# Calculated maximum atomic spin moments of crystals of space group Pmmm

For 8 crystals of space group Pmmm, the maximum atomic spin moments were calculated with rSCAN, using VASP. The results are collected in the following table. Relaxation of the crystal structures had been carried out earlier, with PBEsol. No calculation was needed for the mean atomic mass, which was obtained from the formula of each crystal.

```
crystal    mean atomic mass (u)  max. spin moment of an atom (μB)
Zr2TiNbO8                    38                              0.44
Hf2TiNbO8                    52                              0.42
Mn4AlGa3                     57                              2.78
Fe6Co5Ni                     57                              2.98
Fe6Co5Pt                     69                              3.04
FeCu2Mo                      70                              2.58
Fe3Co3Pt2                    92                              3.06
Fe2PdPt                     103                              3.16
```

The largest maximum atomic spin moment in the table was that of Fe2PdPt, 3.16 μB, and the smallest was that of Hf2TiNbO8, 0.42 μB. As a tendency, the maximum atomic spin moment increased along with the mean atomic mass across the table. One exception was FeCu2Mo: its mean atomic mass was higher than that of Fe6Co5Ni (70 u against 57 u), yet its maximum atomic spin moment, 2.58 μB, was smaller than the 2.98 μB of Fe6Co5Ni. The mean maximum atomic spin moment was 2.96 μB for the 5 crystals that contain iron and 1.21 μB for the others.